Crystals of space group I4/mcm: density and mean nearest-neighbour distance

This screening covers 14 crystals of space group I4/mcm. For each crystal, the density and mean nearest-neighbour distance were computed at the SevenNet-l3i5 level using SevenNet.

```
crystal  density (g/cm³)  mean nearest-neighbour distance (Å)
ScAlO3              4.15                                 1.92
YAlO3               5.26                                 1.98
GaInO3              6.91                                 2.01
LaAlO3              6.38                                 2.04
CaRuO3              5.33                                 2.08
CaTaO3              7.09                                 2.13
Fe2B                7.51                                 2.15
CaMnF4              3.55                                 2.18
SrNbO3              5.59                                 2.18
SrSnO3              6.14                                 2.19
Hf2Ge              12.23                                 2.77
Hf2Al              10.40                                 2.82
LiRuSn4             7.60                                 2.83
Th2Tl              11.81                                 3.21
```

The mean nearest-neighbour distance of Th2Tl is the largest in this set, at 3.21 Å. At the other end, ScAlO3 has a mean nearest-neighbour distance of 1.92 Å. There is a tendency for mean nearest-neighbour distance and density to move in the same direction. Crystals with a larger mean nearest-neighbour distance mostly show a higher density. The trend does not hold for CaMnF4 and GaInO3. CaMnF4 has a larger mean nearest-neighbour distance than GaInO3 (2.18 Å and 2.01 Å). Its density of 3.55 g/cm³ is still lower than the 6.91 g/cm³ of GaInO3. The tendency also fails for SrSnO3 compared with CaTaO3. The mean nearest-neighbour distance is 2.19 Å for SrSnO3 and 2.13 Å for CaTaO3, so SrSnO3 has the larger mean nearest-neighbour distance. The density is 6.14 g/cm³ for SrSnO3 and 7.09 g/cm³ for CaTaO3, so that of SrSnO3 is lower. Fe2B and CaMnF4 are almost equal in mean nearest-neighbour distance. They are far apart in density: 7.51 g/cm³ against 3.55 g/cm³. Their values of mean nearest-neighbour distance are 2.15 Å and 2.18 Å.